The following table holds results for 11 crystals that contain hafnium, namely their minimum optical phonon frequency and density. These were computed with PBEsol in VASP 6.6.1.

| crystal | structure | min. optical phonon at Γ (cm⁻¹) | density (g/cm³) |
|---|---|---|---|
| BaSrHfTiO6 | P4/mmm | -229 | 6.89 |
| HfPtSi2 | Pmc2_1 | 26 | 11.13 |
| SrHfO3 | R3m | 10 | 7.59 |
| ZrHfSn2O6 | P4/mmm | -181 | 7.20 |
| HfCd | P4/nmm | 75 | 11.72 |
| HfNbMo2N4 | P3m1 | 79 | 10.42 |
| HfW2C3 | P-3m1 | 74 | 14.92 |
| Hf2AlC | R-3m | 135 | 10.12 |
| ZrHf2TiSe8 | I-42m | -38 | 6.83 |
| HfPtSi2 | Pmmm | 18 | 11.75 |
| HfGeN2O | Cc | 102 | 5.76 |

In this table, the density and the minimum optical phonon frequency show no clear relation to each other. If only the 4 crystals that contain oxygen are considered, the mean density is 6.86 g/cm³. The remaining crystals give a mean of 10.98 g/cm³. Of the crystals in the table, HfW2C3 has the highest density, at 14.92 g/cm³, and HfGeN2O has the lowest, at 5.76 g/cm³. For BaSrHfTiO6 the density is 6.89 g/cm³, and for ZrHf2TiSe8 it is 6.83 g/cm³, which is almost the same. The minimum optical phonon frequency, on the other hand, is -229 cm⁻¹ for BaSrHfTiO6 and -38 cm⁻¹ for ZrHf2TiSe8. When reading the table of phonon frequencies, treat a negative value as an imaginary frequency. Its presence shows that this form of the structure is not stable. Calculations of this kind do not show whether all of these crystals can be made, and some of them exist only on paper.